**Summary of minimum direct gaps for crystals with the zinc-blende structure**

The following table gives minimum direct gaps for 7 crystals with the zinc-blende structure. These are calculated values, obtained with PySCF at the PW91 level. Structural relaxation was carried out separately, with PBE, prior to these calculations. Mean atomic masses are taken from the formulae rather than from the calculations.

```
crystal  mean atomic mass (u)  minimum direct gap (eV)
GeC                      42.3                     3.76
BAs                      42.9                     3.32
SiGe                     50.4                     1.44
AlAs                     51.0                     1.76
SnC                      65.4                     1.30
AlSb                     74.4                     1.33
CdTe                    120.0                     0.61
```

There is a general tendency for the minimum direct gap to be smaller where the mean atomic mass is higher. This does not hold for every pair. AlAs has the higher mean atomic mass (51.0 u against 50.4 u for SiGe), yet its minimum direct gap is larger: 1.76 eV against 1.44 eV. GeC shows the largest minimum direct gap in the table, at 3.76 eV, whilst CdTe shows the smallest, at 0.61 eV.